## A table of crystals that contain nitrogen and their minimum direct gap and effective hole mass

This table collects 11 crystals that contain nitrogen together with their minimum direct gap and effective hole mass. The values come from calculations with RPBE, run in GPAW. The crystal structures themselves come from an earlier relaxation with PBEsol, a separate method.

| crystal | structure | minimum direct gap (eV) | hole mass (mₑ) |
|---|---|---|---|
| Mg4Hf2SiGeN8 | P1 | 3.0 | 2.6 |
| ScAlInN3 | P2_1 | 2.8 | 1.8 |
| AlInAsN3 | P2_1 | 1.5 | 1.7 |
| Si3N4 | P31c | 4.8 | 1.4 |
| AlGa2N3 | P6_3mc | 2.7 | 0.6 |
| YAlN2 | C2 | 2.3 | 0.5 |
| GaAlN2 | C2 | 2.3 | 0.5 |
| Li6AsN | P-6m2 | 1.2 | 0.4 |
| AlGa3In2N6 | P31m | 1.4 | 0.4 |
| InAlN2 | P3m1 | 1.0 | 0.4 |
| B2PN | P3m1 | 0.9 | 0.3 |

The minimum direct gap runs from 0.9 eV for B2PN up to 4.8 eV for Si3N4. As a general tendency, the effective hole mass is larger where the minimum direct gap is larger. Here is one case that does not fit: the minimum direct gap is 4.8 eV for Si3N4 and 2.8 eV for ScAlInN3, while the effective hole mass is 1.4 mₑ for Si3N4 and 1.8 mₑ for ScAlInN3, so Si3N4 has the smaller effective hole mass of the two.